## Table of density of states near the Fermi level, change in volume per atom and distance to the site's neighbours for point defects in crystals that contain germanium

For 8 point defects in crystals that contain germanium I computed the density of states near the Fermi level, change in volume per atom and distance to the site's neighbours with HSE06. The calculations were carried out in the unnamed code, and the table summarizes the results.

| crystal | crystal structure | defect | DOS within 0.4 eV of the Fermi level (states/eV per atom) | change in volume (%) | mean distance to neighbours (Å) |
|---|---|---|---|---|---|
| Si6GeC | R3m | P-doped, cell of 32 atoms | 0.09 | -0.3 | 2.0724 |
| Si4GeC2 | R3m | Al-doped, cell of 42 atoms | 0.15 | -0.1 | 2.3165 |
| HfCo4Ge6 | I-42m | Zn-doped, cell of 33 atoms | 0.35 | -0.3 | 2.4115 |
| Sc3GeN2 | P6_3/mmc | As-doped, cell of 36 atoms | 0.16 | 3.9 | 2.4998 |
| Hf4Co7Ge6 | Im-3m | 7.14% Ni | 0.36 | 0.6 | 2.5007 |
| Ni2Ge | P6_3/mmc | Au-doped, cell of 36 atoms | 0.38 | 2.2 | 2.6820 |
| Hf5Ge3 | P6_3/mcm | 5% Ti | 0.37 | -0.9 | 2.7605 |
| Pd5GeSn | P4/mmm | Mg-doped, cell of 28 atoms | 0.17 | -0.5 | 2.8309 |

As a rule, though not without exception, a crystal with a larger distance to the site's neighbours also has a higher density of states near the Fermi level here. This does not hold for Mg-doped Pd5GeSn and Hf4Co7Ge6 with 7.14% Ni. Although Mg-doped Pd5GeSn has the larger distance to the site's neighbours (2.8309 Å against 2.5007 Å), its density of states near the Fermi level (0.17 states/eV per atom) is lower than that of Hf4Co7Ge6 with 7.14% Ni (0.36 states/eV per atom).